### Calculated maximum atomic spin moments for crystals of four elements

Calculations with TPSS in VASP give the maximum atomic spin moments of 13 crystals of four elements. The table collects the results. Before these calculations, all structures were relaxed with PBEsol. The mean atomic mass depends only on the formula. It is therefore not an outcome of the calculations.

| crystal | structure | max. spin moment of an atom (μB) | mean atomic mass (u) |
|---|---|---|---|
| FeCu2WSb2 | P4mm | 1.88 | 102 |
| Fe5Ni4AgPt2 | Pmm2 | 2.84 | 84 |
| VCuTeSe | Pmm2 | 1.99 | 80 |
| FeCo3Ni3Pt | P-4m2 | 2.69 | 75 |
| BaMnAsP | I4/mmm | 3.06 | 75 |
| Hf2VWO8 | C222 | 2.01 | 60 |
| TaNb4VN6 | P4/mmm | 1.15 | 57 |
| Fe2CoMo3B3 | Amm2 | 1.24 | 55 |
| CaMn2AsP | I4mm | 1.68 | 51 |
| HfTi2TaO8 | Cmmm | 0.42 | 49 |
| BaNi2Sb2O8 | R-3 | 1.54 | 48 |
| HfTi2RuO8 | C2/m | 0.34 | 42 |
| HfTi2NbO8 | C222 | 0.30 | 41 |

On the whole, the maximum atomic spin moment is larger where the mean atomic mass is higher. This is a tendency, not a law. FeCu2WSb2 is an exception. Its mean atomic mass is higher than that of BaMnAsP (102 u against 75 u). Yet its maximum atomic spin moment, 1.88 μB, is smaller than that of BaMnAsP, 3.06 μB.

TaNb4VN6 and CaMn2AsP also run against the tendency. With 57 u, the mean atomic mass of TaNb4VN6 is higher than the 51 u of CaMn2AsP. The maximum atomic spin moment of TaNb4VN6, at 1.15 μB, is smaller than that of CaMn2AsP, at 1.68 μB. At the top of the range lies BaMnAsP, with a maximum atomic spin moment of 3.06 μB. At the bottom lies HfTi2NbO8, with 0.30 μB.